## Calculated elastic constant C33 and formation energy for crystals of space group P4mm

I used SevenNet with SevenNet-l3i5 to calculate the elastic constant C33 and formation energy of the 13 crystals of space group P4mm in this table.

\begin{tabular}{lrr}
\hline
crystal & C33 (GPa) & formation energy (eV/atom) \\
\hline
CsNbO3 & 60.78 & -2.386 \\
Ti2SnPb3O9 & 47.74 & -2.006 \\
Ti2Al5Ni2Rh5 & 228.65 & -0.894 \\
LaCeTa2S2 & 93.59 & -0.751 \\
CuBiO2 & 30.05 & -0.730 \\
LaCeTa2Se2 & 96.69 & -0.639 \\
HfNi2PdGe2 & 244.90 & -0.562 \\
PdRu2Si3 & 184.96 & -0.445 \\
LaCeTa2Te2 & 81.60 & -0.413 \\
Ti2Ga2GeSn & 265.59 & -0.396 \\
MnAlCoNi & 213.43 & -0.353 \\
Fe3NiPtIr & 262.46 & -0.076 \\
NiCuIrRu & 241.32 & 0.086 \\
\hline
\end{tabular}

As a rule in this table, a higher elastic constant C33 goes together with a higher formation energy. I note Ti2Al5Ni2Rh5 against LaCeTa2Te2 as an exception: the elastic constant C33 is 228.65 GPa vs. 81.60 GPa, so the elastic constant C33 of Ti2Al5Ni2Rh5 is higher, while its formation energy, -0.894 eV/atom, is lower than the -0.413 eV/atom I get for LaCeTa2Te2.